Table of formation energies for crystals that contain copper

For 9 crystals that contain copper, we calculated the formation energies with PBE, using VASP, and gathered the results in the table. The mean atomic mass is not a calculated result. It follows directly from each crystal's formula.

| crystal | formation energy (eV/atom) | mean atomic mass (u) |
|---|---|---|
| CuAg2Sn (P3m1) | 0.16 | 99.50 |
| CuAg5Sb2 (Pmm2) | 0.06 | 105.80 |
| Ni2CuAuSn2 (P-3m1) | −0.07 | 102.55 |
| Zn2Cu3 (Immm) | −0.08 | 64.28 |
| Ca3NiCu7Sn4 (P6_3mc) | −0.31 | 73.24 |
| MgCu5S6 (Cm) | −0.34 | 44.53 |
| NaCuCl2 (P4/mmm) | −0.99 | 39.36 |
| Sr2CuTeO2 (P4/mmm) | −1.75 | 66.40 |
| Sc2Al3CuO8 (P1) | −2.85 | 25.89 |

CuAg2Sn has the highest formation energy in the table, at 0.16 eV/atom, and Sc2Al3CuO8 the lowest, at −2.85 eV/atom. Here mean atomic mass and formation energy go hand in hand. Where the mean atomic mass is higher, the formation energy is usually higher too. Sr2CuTeO2 and MgCu5S6 go against this trend. Sr2CuTeO2 has the higher mean atomic mass (66.40 u against 44.53 u), yet its formation energy is lower, at −1.75 eV/atom against −0.34 eV/atom. The 3 crystals that contain tin have a mean formation energy of −0.07 eV/atom, compared with −0.99 eV/atom for the rest.